**Films that contain aluminium compared by mean nearest-neighbour distance and surface energy**

This covers 18 films that contain aluminium. The mean nearest-neighbour distance and surface energy in the table were all obtained from SevenNet-0 calculations in SevenNet.

```
crystal           crystal structure    film  mean nearest-neighbour distance (Å)  surface energy (J/m²)
Al2O3(001)                     C2/m  16.4 Å                                 1.78                   1.32
AlFeF5(100)                    Immm   9.0 Å                                 1.83                   0.59
Al3Ni2Pt(100)                  Cmmm   6.2 Å                                 2.50                   1.11
Mn2AlW(110)                 Heusler   6.2 Å                                 2.53                   2.57
Al2Ge2O7(001)                  C2/c  13.7 Å                                 1.76                   1.12
Al2Ga2AsN3(010)                  Cm   6.8 Å                                 1.94                   0.37
Al4Sb3As(010)                    Cm   4.3 Å                                 2.54                   0.37
Al4CuRu(101)                 P4/mmm  10.0 Å                                 2.48                   1.09
ZrAlNi(10-10)                 P-62m   6.0 Å                                 2.55                   1.80
GaAlSb2(010)                 Pmc2_1  15.2 Å                                 2.67                   0.43
AlGaO3(11-20)                   R-3   7.4 Å                                 1.86                   1.38
AlAs(110)               zinc blende   8.0 Å                                 2.44                   0.58
Al4SbAs2P(11-20)                R3m   8.2 Å                                 2.43                   0.53
Li5Al4(10-10)                 P-3m1  11.5 Å                                 2.70                   0.78
AlIr(110)                 CsCl type   8.5 Å                                 2.52                   1.75
AlSb(110)               zinc blende  11.0 Å                                 2.67                   0.46
Al2CuAg(11-20)                  R3m   7.2 Å                                 2.57                   0.93
Al2CS(11-20)                    R3m  10.4 Å                                 2.01                   0.88
```

A similar mean nearest-neighbour distance doesn't mean a similar surface energy here. Al4Sb3As(010) and AlIr(110) have 2.54 Å and 2.52 Å, but 0.37 J/m² and 1.75 J/m². I don't see any clear relation between the mean nearest-neighbour distance and the surface energy in this table. The mean surface energy is 0.45 J/m² among the 4 crystals that contain antimony and 1.16 J/m² among the remaining ones.